Calculated maximum shift of a host atom, defect formation energy and outward shift of the neighbours for point defects in crystals that contain silicon

This table covers 9 point defects in crystals that contain silicon. It shows maximum shift of a host atom, defect formation energy and outward shift of the neighbours. Each value is a PET-OMat-S+D3(BJ) result from UPET.

| crystal | crystal structure | defect | max. shift of a host atom (Å) | defect formation energy (eV) | mean outward shift of neighbours (Å) |
|---|---|---|---|---|---|
| SiO2 | Fddd | O vacancy (site 2 of 2), cell of 35 atoms | 0.28 | 1.2 | -0.279 |
| SiGeO4 | Cc | Si-on-Ge antisite (site 1 of 2), cell of 24 atoms | 0.22 | -3.5 | -0.130 |
| Si5GeN8 | Pm | N vacancy (site 3 of 8), cell of 27 atoms | 0.12 | 3.3 | -0.059 |
| TiSiC2 | P6_3mc | C vacancy (next to 3 Si and 1 Ti), cell of 31 atoms | 0.30 | 1.5 | -0.024 |
| BaSi2 | P4_332 | Ba vacancy, cell of 47 atoms | 0.11 | 2.7 | -0.013 |
| Si3Ge3N8 | Pm | Ge vacancy (site 2 of 3), cell of 41 atoms | 0.16 | 9.0 | -0.002 |
| Zn3SiGe2N6 | C2/m | Zn vacancy (site 2 of 2), cell of 35 atoms | 0.13 | 1.9 | 0.068 |
| Si2GeN4 | Pm | Si vacancy (site 4 of 4), cell of 27 atoms | 0.22 | 11.4 | 0.071 |
| Si3SnC4 | P3m1 | Si vacancy (site 2 of 3), −1.5% biaxial strain in the (0001) plane, cell of 31 atoms | 0.23 | 7.3 | 0.118 |

There is a tendency here. Crystals with a higher defect formation energy mostly show a larger outward shift of the neighbours too. Take the N vacancy in Si5GeN8 and the Zn vacancy in Zn3SiGe2N6. The N vacancy in Si5GeN8 has the higher defect formation energy, 3.3 eV against 1.9 eV. But its outward shift of the neighbours is smaller, -0.059 Å against 0.068 Å. Of all the crystals here, the Si vacancy in Si3SnC4 has the largest outward shift of the neighbours. Its value is 0.118 Å. The smallest outward shift of the neighbours is that of the O vacancy in SiO2, -0.279 Å.